# Computed maximum zone-centre phonon frequency without LO shift and mean nearest-neighbour distance of crystals that contain antimony

SevenNet calculations at the SevenNet-l3i5+D3(BJ) level provide the maximum zone-centre phonon frequency without LO shift and mean nearest-neighbour distance listed here for 20 crystals that contain antimony. Unlike the other columns, the mean atomic mass comes directly from the formula.

| crystal | structure | mean atomic mass (u) | max. phonon at Γ, no LO shift (cm⁻¹) | mean nearest-neighbour distance (Å) |
|---|---|---|---|---|
| BiSbTe3 | P2/m | 142.7 | 157.37 | 3.05 |
| Bi5SbTe5Se4 | Cm | 141.4 | 158.55 | 2.95 |
| Bi2Sb2Te3Se3 | Cm | 128.1 | 166.42 | 2.90 |
| Sb2Te3 | Pnma | 125.3 | 152.03 | 2.93 |
| BiSb5Te7Se2 | Cm | 124.6 | 174.07 | 2.98 |
| BiSb3Te4Se2 | Pm | 124.3 | 173.53 | 2.95 |
| BiSbTeSe2 | R3m | 123.3 | 179.80 | 2.91 |
| GaInSb2 | P-4m2 | 107.0 | 191.55 | 2.70 |
| InAlSb2 | R3m | 96.3 | 287.49 | 2.70 |
| AlIn2Sb2As | P3m1 | 95.8 | 338.69 | 2.65 |
| Sr4Sb2O | I4/mmm | 87.1 | 307.05 | 2.82 |
| Ga3In2SbAs4 | R3m | 86.0 | 236.34 | 2.54 |
| TaBi2SbO8 | P2/c | 70.7 | 862.76 | 1.96 |
| ScPb2SbO6 | Amm2 | 67.7 | 707.48 | 2.10 |
| BiSbO4 | Cmmm | 65.8 | 687.67 | 2.06 |
| Al4SbAs3 | P3m1 | 56.8 | 367.63 | 2.49 |
| Al2SbP | R3m | 51.7 | 395.25 | 2.44 |
| Na2NbSbO6 | R-3 | 35.7 | 858.01 | 2.06 |
| LiNbSbHO6 | R3 | 31.9 | 1262.64 | 1.76 |
| Al2SbPO8 | P222 | 27.9 | 1040.51 | 1.73 |

Where the maximum zone-centre phonon frequency without LO shift is higher, the mean nearest-neighbour distance tends to be smaller. BiSb5Te7Se2 and Sb2Te3 go against this tendency. The maximum zone-centre phonon frequency without LO shift of BiSb5Te7Se2 is higher (174.07 cm⁻¹ against 152.03 cm⁻¹), but its mean nearest-neighbour distance is larger (2.98 Å against 2.93 Å). The largest mean nearest-neighbour distance in the table belongs to BiSbTe3 (3.05 Å), the smallest to Al2SbPO8 (1.73 Å).